### Calculated density, formation energy and band gap: crystals of space group P-3m1

The table below lists the density, formation energy and band gap of 7 crystals of space group P-3m1, calculated with r2SCAN+D4 in VASP 6.6.1.

<table>
<tr><th>crystal</th><th>density (g/cm³)</th><th>formation energy (eV/atom)</th><th>band gap (eV)</th></tr>
<tr><td>Mg3H4O5</td><td>2.69</td><td>-2.11</td><td>4.823</td></tr>
<tr><td>Si2SeS3</td><td>3.34</td><td>-0.62</td><td>1.339</td></tr>
<tr><td>CdH2O2</td><td>4.96</td><td>-1.19</td><td>2.245</td></tr>
<tr><td>Cd3H4O5</td><td>5.55</td><td>-1.19</td><td>1.426</td></tr>
<tr><td>La2SO2</td><td>5.78</td><td>-3.58</td><td>3.404</td></tr>
<tr><td>Lu2SO2</td><td>8.94</td><td>-3.55</td><td>3.557</td></tr>
<tr><td>MgZn2Au3</td><td>12.84</td><td>-0.37</td><td>0.000</td></tr>
</table>

The band gap and the formation energy tend to move in opposite directions in this table, although not every pair of crystals follows the pattern. Mg3H4O5 and La2SO2 go against this tendency. The band gap is 4.823 eV for Mg3H4O5 and 3.404 eV for La2SO2, so it is larger for Mg3H4O5, but the formation energy of Mg3H4O5 is higher: -2.11 eV/atom compared with -3.58 eV/atom.